## Crystals that contain zirconium: shear modulus and density

The table below lists shear modulus and density for 6 crystals that contain zirconium, calculated with rVV10 in VASP. Unlike the other columns, the mean atomic mass was not calculated but derived from the formula.

```
crystal                    shear modulus (GPa)  density (g/cm³)  mean atomic mass (u)
ZrC (rock salt)                            158            6.433                    52
ZrPdS4 (P2/m)                               20            4.313                    54
PbZrO3 (cubic perovskite)                   79            7.782                    69
ZrTeSe (P6_3mc)                             14            5.648                    99
ZrTe2 (CdI2 type)                           19            6.077                   115
ZrTe2 (Pa-3)                                22            6.103                   115
```

Of all entries, ZrC has the highest shear modulus (158 GPa) and ZrTeSe the lowest (14 GPa). As a tendency, the crystals whose density is higher also show a higher shear modulus. Compared with ZrC, PbZrO3 has a higher density, 7.782 g/cm³ against 6.433 g/cm³. Its shear modulus, however, is lower: 79 GPa against 158 GPa.